**Results for crystals of space group R3m: band gaps**

Below you will find band gaps of 12 crystals of space group R3m. The numbers come from LAK calculations run in VASP 6.6.1. We did not relax the structures in this step. That had already been done with PBEsol. Unlike the other columns, mean atomic mass follows from the chemical formula alone. These results say nothing about whether each crystal can be made. A few of them exist only on paper.

```
crystal,mean atomic mass (u),band gap (eV)
SrZrPd2Bi2,134.94,0.2
PdSnSb2,117.16,0.0
NiCu2Pt,95.22,0.0
In4Sb2PN,93.47,0.0
GaIn3As3P,83.74,0.4
BaCaI2F2,78.20,3.8
VInGeC,62.60,0.6
Si5Ge3,44.79,1.1
GaAlP2,39.66,2.3
Si4Ge,36.99,1.1
Si7Ge,33.65,1.1
B2PN,16.65,0.7
```

Sorting by mean atomic mass mostly sorts by band gap in reverse: crystals with a higher mean atomic mass generally show a smaller band gap. BaCaI2F2 and B2PN are a case where it does not hold. BaCaI2F2 has 78.20 u for mean atomic mass and B2PN has 16.65 u, yet the band gap of BaCaI2F2 is larger, at 3.8 eV against 0.7 eV.